The following table reports the lattice parameter a and shear modulus of 11 crystals with the antifluorite structure. All values were computed at the MACE-MPA-0 level with MACE 0.3.16.

```
crystal	a (Å)	shear modulus (GPa)
Ir2P	5.5499	118.2
Co2P	5.1451	100.6
Li2O	4.6630	57.5
Ir2Sb	6.0370	55.2
Ni2Si	5.3315	50.0
Pt2Si	5.7220	48.4
Al2Co	5.6232	45.8
Al2Pt	5.9327	37.0
Ti2Pt	6.1105	25.4
Zn2Pt	5.9632	13.4
Zn2Ge	6.0350	6.6
```

The lattice parameter a tends to be smaller where the shear modulus is higher, although the trend is not strict. Not all crystals follow this pattern. The shear modulus is higher for Ir2Sb (55.2 GPa) than for Al2Co (45.8 GPa), whereas the lattice parameter a of Ir2Sb (6.0370 Å) is larger than that of Al2Co (5.6232 Å). Averaged over the 4 crystals that contain platinum, the shear modulus is 31.1 GPa, and over the others 62.0 GPa.